# Calculation of minimum direct gaps for crystals of four elements

Calculations were carried out with GPAW at the PBEsol level for 19 crystals of four elements. The minimum direct gaps obtained are listed below. The calculations were based on structures relaxed in advance with LDA. Unlike the other quantities, the mean atomic mass follows from the composition alone and was not obtained from the calculations.

```
crystal,structure,mean atomic mass (u),minimum direct gap (eV)
Pb3TeSeS,P3m1,143.37,0.3
Al2GaInSe6,R3,71.23,0.5
ZnCd3Te2Se2,Cmm2,101.97,0.6
MgZn3Hg2Se6,P31m,91.29,0.6
BaCaPt3O8,R3m,68.51,0.6
MgZn3Sn2Se6,P31m,77.64,0.7
AlIn2As2P,Cm,72.91,0.8
La2TiRuO6,Fm-3m,52.28,1.0
YScInN3,Imm2,48.45,1.5
HfTiPb2O6,P4/mmm,73.68,1.6
SrTi2PbO6,Fm-3m,48.65,2.0
ZrSiGe2O8,C2/m,32.71,2.3
TiSnPb2O6,P4mm,67.70,2.3
TiZnWO6,Cm,43.68,2.6
Sr2HfTiO6,P4mm,49.76,2.7
Zn2SiGeN4,P2_1,35.94,2.8
BaSrZr2O6,Pmm2,50.34,3.5
SrHf2PbO6,Amm2,74.78,3.7
Mg2SiGeN4,Pc,25.67,3.8
```

Where the mean atomic mass is higher, the minimum direct gap is mostly smaller. Not every pair fits. For SrHf2PbO6 the mean atomic mass is 74.78 u and the minimum direct gap is 3.7 eV. For YScInN3 they are 48.45 u and 1.5 eV. The minimum direct gap of SrHf2PbO6 is larger, although its mean atomic mass is higher. A further exception is observed for BaSrZr2O6 and ZrSiGe2O8: the mean atomic mass of BaSrZr2O6 is higher (50.34 u against 32.71 u), but its minimum direct gap is larger than that of ZrSiGe2O8 (3.5 eV against 2.3 eV). Of all entries, Mg2SiGeN4 has the largest minimum direct gap and Pb3TeSeS the smallest, with 3.8 eV and 0.3 eV respectively.